We list 6 point defects in crystals that contain gallium in the table below. Each row shows the maximum atomic spin moment and maximum gap near the Fermi level of one crystal. These values were computed with PBE in CP2K 2026.2. All structures had already been relaxed with PBEsol. This is a different method from the one used for the values.

\begin{tabular}{lrrrr}
\hline
crystal & crystal structure & defect & max. spin moment of an atom (μB) & max. gap near the Fermi level (eV) \\
\hline
GaAlP2 & R3m & P vacancy (next to 1 Al and 3 Ga), cell of 27 atoms & 0.186 & 1.2 \\
ScAl2GaN4 & Pm & N vacancy (next to 1 Al, 1 Ga and 2 Sc), +3\% biaxial strain in the (010) plane, cell of 31 atoms & 0.277 & 1.3 \\
GaBSbAs & R3m & Sb vacancy, cell of 27 atoms & 0.313 & 0.5 \\
AlGaO3 & Cm & Pb-doped, cell of 30 atoms & 0.417 & 1.7 \\
Al3GaO6 & Cm & Pb-doped, cell of 30 atoms & 0.439 & 1.9 \\
ScAl2GaO6 & R3 & Sn-doped, cell of 40 atoms & 0.698 & 2.9 \\
\hline
\end{tabular}

In most cases, the crystal with the larger maximum gap near the Fermi level also has the larger maximum atomic spin moment. The P vacancy in GaAlP2 and the Sb vacancy in GaBSbAs go against this tendency. The maximum gap near the Fermi level of the P vacancy in GaAlP2 is larger, at 1.2 eV against 0.5 eV. Yet its maximum atomic spin moment is smaller, at 0.186 μB against 0.313 μB. Consider the 3 crystals that contain oxygen. Their maximum gap near the Fermi level has a mean of 2.2 eV. The other crystals have a mean maximum gap near the Fermi level of 1.0 eV.